## Calculated minimum optical phonon frequency, lattice parameter a and maximum zone-centre phonon frequency without LO shift for crystals of space group P-43m that contain sulfur

This table collects calculated minimum optical phonon frequency, lattice parameter a and maximum zone-centre phonon frequency without LO shift for 14 crystals of space group P-43m that contain sulfur, obtained with PBEsol in GPAW.

| crystal | min. optical phonon at Γ (cm⁻¹) | a (Å) | max. phonon at Γ, no LO shift (cm⁻¹) |
|---|---|---|---|
| Cu4SO | −25.00 | 4.55 | 608.77 |
| Ag4SO | 18.46 | 5.00 | 513.14 |
| Hg4Se3S | 19.58 | 6.09 | 237.34 |
| Zr3HfS8 | 23.43 | 6.21 | 381.26 |
| Cs4SnS4 | 28.08 | 6.92 | 322.52 |
| Cd4Se3S | 42.49 | 6.01 | 258.05 |
| Cd4TeS3 | 45.08 | 5.98 | 266.21 |
| K4SnS4 | 47.27 | 6.44 | 331.13 |
| NbAg3S4 | 50.67 | 5.93 | 386.74 |
| Mn4Se3S | 58.47 | 5.73 | 285.27 |
| Zn4Se3S | 70.29 | 5.56 | 289.16 |
| TaCu3S4 | 87.59 | 5.45 | 412.30 |
| NbCu3S4 | 90.10 | 5.43 | 431.26 |
| VCu3S4 | 93.53 | 5.34 | 447.48 |

The lattice parameter a and the maximum zone-centre phonon frequency without LO shift tend to move in opposite directions: a larger lattice parameter a usually goes with a lower maximum zone-centre phonon frequency without LO shift. Compared with Mn4Se3S, Zr3HfS8 has a larger lattice parameter a (6.21 Å against 5.73 Å) but a higher maximum zone-centre phonon frequency without LO shift (381.26 cm⁻¹ against 285.27 cm⁻¹), which runs against the trend. The maximum zone-centre phonon frequency without LO shift decreases at every step in the series VCu3S4 447.48 cm⁻¹, NbCu3S4 431.26 cm⁻¹, TaCu3S4 412.30 cm⁻¹, where one element is replaced by the next one down its group. The table reports imaginary phonon frequencies with a minus sign. A structure with such a frequency is not stable in this form.